This table gives calculated values of the maximum zone-centre phonon frequency without LO shift, volume per atom and minimum optical phonon frequency for 8 crystals of space group Cm that contain arsenic, obtained with GFN1-xTB in tblite.

| crystal | max. phonon at Γ, no LO shift (cm⁻¹) | volume per atom (Å³) | min. optical phonon at Γ (cm⁻¹) |
|---|---|---|---|
| AlB5As2P4 | 725.03 | 13.739 | 132.0 |
| Al5AsP3N | 480.76 | 19.423 | 71.1 |
| Al5InAs5P | 411.28 | 22.212 | 18.7 |
| Al5As2P3 | 403.04 | 21.433 | 66.9 |
| Al5AsP4 | 401.32 | 21.455 | 78.5 |
| Ga3AlAs4 | 323.37 | 23.407 | 45.1 |
| Ga3As2P | 312.84 | 23.443 | 54.7 |
| Ga5SbAs4 | 226.17 | 25.004 | 36.9 |

Crystals with a larger volume per atom tend to have a lower maximum zone-centre phonon frequency without LO shift. Compare Al5InAs5P (volume per atom 22.212 Å³, maximum zone-centre phonon frequency without LO shift 411.28 cm⁻¹) with Al5As2P3 (volume per atom 21.433 Å³, maximum zone-centre phonon frequency without LO shift 403.04 cm⁻¹). The volume per atom is larger for Al5InAs5P, but the maximum zone-centre phonon frequency without LO shift is higher, contrary to the tendency.